The mean nearest-neighbour distance, maximum atomic spin moment and density of states near the Fermi level of films that contain magnesium

What follows is a table of mean nearest-neighbour distance, maximum atomic spin moment and density of states near the Fermi level for 11 films that contain magnesium, all of it calculated with PBEsol in VASP.

```
crystal,crystal structure,film,mean nearest-neighbour distance (Å),max. spin moment of an atom (μB),DOS within 0.2 eV of the Fermi level (states/eV per atom)
MgMnS2(001),–,"10 Å, Mn at the surface",2.4990,4.3,0.114
Mg3Ni2O5(001),–,"10 Å, Ni at the surface",2.0646,1.3,0.269
MgZn2CuO4(010),–,"11 Å, Cu at the surface",1.9132,0.4,0.320
Mg2Zn3CuO6(10-10),–,"10 Å, Cu at the surface",1.9768,0.3,0.380
MgFe2O3(001),–,"13 Å, Fe at the surface",2.0835,3.6,0.535
MgMnGe(001),P4/nmm,19.3 Å,2.5564,2.1,0.565
Mg2TiAl3Cu2(001),–,"14 Å, Ti at the surface",2.5453,1.0,0.576
MgFeCoO3(001),–,"13 Å, Co at the surface",2.1012,3.6,0.733
MgNi4S6(0001),R-3,5.3 Å,2.2535,0.5,0.885
EuMg2Bi2(0001),P-3m1,7.6 Å,2.9293,6.6,1.019
DyMg(110),CsCl type,5.3 Å,3.2268,4.5,3.433
```

Crystals with a larger maximum atomic spin moment mostly turn out to have a larger mean nearest-neighbour distance as well. The tendency does not hold for MgFe2O3(001) compared with Mg2TiAl3Cu2(001). Although the maximum atomic spin moment of MgFe2O3(001) is larger (3.6 μB against 1.0 μB), its mean nearest-neighbour distance, 2.0835 Å, is smaller than the 2.5453 Å of Mg2TiAl3Cu2(001). The 3 crystals that contain copper have a mean maximum atomic spin moment of 0.6 μB, the others one of 3.3 μB.